### Calculated band gap, electron affinity and surface energy of films that contain aluminium

For each of 8 films that contain aluminium, the table gives the band gap, electron affinity and surface energy as calculated with PBEsol in GPAW.

| crystal | crystal structure | film | band gap (eV) | electron affinity (eV) | surface energy (J/m²) |
|---|---|---|---|---|---|
| LiAlS2(11-20) | P3m1 | 9.4 Å | 2.25 | 3.75 | 0.3 |
| Al2Ga3InSb6(10-10) | P31m | 13.1 Å | 0.74 | 4.04 | 0.5 |
| Al3Sb2P(100) | Imm2 | 8.4 Å | 0.86 | 4.32 | 0.7 |
| Al2BSbAs2(100) | Imm2 | 7.8 Å | 0.68 | 4.59 | 0.8 |
| AlInP2(100) | P-4m2 | 10.0 Å | 0.82 | 4.52 | 0.8 |
| Al5As4P(100) | Imm2 | 8.0 Å | 1.14 | 4.32 | 0.8 |
| Al5InAs6(010) | Cm | 6.1 Å | 0.27 | 5.07 | 0.8 |
| AlBP2(010) | Cm | 6.6 Å | 0.85 | 4.40 | 1.0 |

No crystal in the table exceeds LiAlS2(11-20) in band gap (2.25 eV), and none falls below Al5InAs6(010) (0.27 eV). A larger band gap mostly goes with a smaller electron affinity in these crystals. An exception is AlBP2(010): its band gap is larger than that of Al2Ga3InSb6(10-10) (0.85 eV against 0.74 eV), yet its electron affinity is larger (4.40 eV against 4.04 eV). Within the table, the 3 crystals that contain indium show a mean band gap of 0.61 eV, compared with 1.16 eV for those that do not.